The table below lists the change in volume per atom and distance to the site's neighbours of 9 point defects in crystals that contain arsenic, calculated with MACE-MPA-0+D3(BJ) in MACE 0.3.16.

```
crystal,crystal structure,defect,change in volume (%),mean distance to neighbours (Å)
Ga3SbAsP,Imm2,"Cd-doped, cell of 30 atoms",1.226,2.649
Al2Ga2AsP3,Fmm2,"Sn-doped, cell of 32 atoms",1.107,2.537
MgZnSi2As4,I-4,12.5% Ga,1.061,2.434
Al7As5P2,R3m,"Hg-doped, cell of 56 atoms",0.802,2.623
Ga4SbAs3,P-43m,8.33% S,-0.416,2.487
AlGa3As3P,Cm,16.7% Ge,-0.557,2.458
Ga3InAs4,P-43m,12.5% Si,-0.616,2.429
CoAsS,P2_13,25% P,-0.825,2.259
AlIn2As2P,Cm,25% Fe,-1.250,2.366
```

Cd-doped Ga3SbAsP has the largest change in volume per atom in the table, at 1.226 %, whereas the smallest change in volume per atom belongs to AlIn2As2P with 25% Fe, at -1.250 %. If the crystals are compared in pairs, the one with the larger change in volume per atom usually also has the larger distance to the site's neighbours. MgZnSi2As4 with 12.5% Ga and Ga4SbAs3 with 8.33% S go against this tendency. The change in volume per atom is larger for MgZnSi2As4 with 12.5% Ga (1.061 %) than for Ga4SbAs3 with 8.33% S (-0.416 %), whereas the distance to the site's neighbours of MgZnSi2As4 with 12.5% Ga, 2.434 Å, is smaller than that of Ga4SbAs3 with 8.33% S, 2.487 Å.